# Computed density, net spin moment per atom, formation energy and mean nearest-neighbour distance for a set of crystals of space group R3m

Each row of the table corresponds to one of 6 crystals of space group R3m and gives its density, net spin moment per atom, formation energy and mean nearest-neighbour distance. The values were calculated with PBEsol using VASP 6.6.1.

| crystal | density (g/cm³) | net moment per atom (μB) | formation energy (eV/atom) | mean nearest-neighbour distance (Å) |
|---|---|---|---|---|
| Zr2VMo2N5 | 7.9 | 0.1 | −1.11 | 2.1441 |
| CdCoS2 | 5.0 | 0.5 | −0.29 | 2.2677 |
| Ti3Co8W | 9.5 | 0.0 | −0.25 | 2.4303 |
| Nb2AlCo7Mo3 | 9.3 | 0.0 | −0.15 | 2.4415 |
| Mn2CoNiSb2 | 8.2 | 1.2 | −0.14 | 2.4858 |
| CoNi2Pd2 | 10.5 | 0.7 | 0.08 | 2.5259 |

The mean nearest-neighbour distance is largest for CoNi2Pd2, with 2.5259 Å, and smallest for Zr2VMo2N5, with 2.1441 Å. Every crystal holds the same rank by mean nearest-neighbour distance as it does by formation energy.